The table below lists the formation energy, maximum zone-centre phonon frequency without LO shift, minimum optical phonon frequency and lattice parameter a of 9 crystals of space group P-43m that contain tellurium. All values were calculated with PET-OMat-S using UPET.

| crystal | formation energy (eV/atom) | max. phonon at Γ, no LO shift (cm⁻¹) | min. optical phonon at Γ (cm⁻¹) | a (Å) |
|---|---|---|---|---|
| ZnCd3Te4 | -0.460 | 152.6 | 35.19 | 6.51 |
| Cd4TeSe3 | -0.575 | 162.7 | 40.89 | 6.31 |
| Mn3ZnTe4 | -0.186 | 185.7 | 49.87 | 6.33 |
| Zn4TeSe3 | -0.636 | 191.0 | 63.49 | 5.85 |
| Na2Cd3Te4 | -0.583 | 212.3 | 34.14 | 6.84 |
| Na3CaYTe4 | -1.029 | 216.7 | 21.66 | 7.05 |
| MgMn3Te4 | -0.289 | 234.9 | 47.37 | 6.41 |
| Mg3Ag2Te4 | -0.593 | 244.1 | 12.97 | 6.58 |
| Mg4TeSe3 | -1.144 | 300.4 | 65.27 | 6.13 |

The lattice parameter a ranges from 5.85 Å for Zn4TeSe3 to 7.05 Å for Na3CaYTe4. As a rule, though not without exceptions, the crystals with the larger lattice parameters a are those with the lower minimum optical phonon frequencies. Comparison of Mn3ZnTe4 with Cd4TeSe3 shows a departure from this pattern. The lattice parameter a of Mn3ZnTe4 is larger (6.33 Å compared with 6.31 Å), whereas its minimum optical phonon frequency is higher (49.87 cm⁻¹ compared with 40.89 cm⁻¹). When the 3 crystals that contain selenium are taken separately, their lattice parameters a average 6.10 Å. The other crystals average 6.62 Å.